The change in volume per atom, maximum gap near the Fermi level and distance to the site's neighbours of point defects in crystals that contain barium

Using VASP, the change in volume per atom, maximum gap near the Fermi level and distance to the site's neighbours of 10 point defects in crystals that contain barium were calculated with HSE06. The results are set out in the table below.

| crystal | crystal structure | defect | change in volume (%) | max. gap near the Fermi level (eV) | mean distance to neighbours (Å) |
|---|---|---|---|---|---|
| BaB6 | Pm-3m | Sr-doped, cell of 56 atoms | −0.62 | 0.38 | 3.12 |
| BaSnO3 | cubic perovskite | 16.7% S | 12.26 | 1.31 | 2.46 |
| Ba3V2O8 | R-3m | 12.5% P | 16.21 | 1.41 | 2.26 |
| BaTe | CsCl type | Br-doped, cell of 32 atoms | −0.89 | 1.46 | 3.71 |
| Ba2MgAs2 | Cmc2_1 | Sr-doped, cell of 30 atoms | −0.93 | 1.52 | 3.28 |
| BaTiO3 | P4mm | 25% Sr | −1.87 | 3.36 | 2.80 |
| Ba3SrTa2O9 | P6_3/m | Se-doped, cell of 30 atoms | 3.14 | 3.44 | 2.80 |
| Ba5Ta4O15 | P-3m1 | H-doped, cell of 24 atoms | 0.31 | 3.79 | 2.01 |
| Ba3Nb2O8 | R-3m | 12.5% S | 11.04 | 5.08 | 2.32 |
| BaMgF4 | Cmc2_1 | 12.5% Cl | 13.84 | 7.43 | 2.45 |

By and large, the change in volume per atom falls as the distance to the site's neighbours rises in this table, so that a larger distance to the site's neighbours usually means a smaller change in volume per atom. An exception is BaSnO3 with 16.7% S: its distance to the site's neighbours is larger than that of H-doped Ba5Ta4O15 (2.46 Å against 2.01 Å), yet its change in volume per atom is larger (12.26 % against 0.31 %). A similar departure is seen with Br-doped BaTe and BaTiO3 with 25% Sr. The distance to the site's neighbours of Br-doped BaTe is larger than that of BaTiO3 with 25% Sr, 3.71 Å against 2.80 Å, but its change in volume per atom, −0.89 %, is larger than that of BaTiO3 with 25% Sr, which is −1.87 %.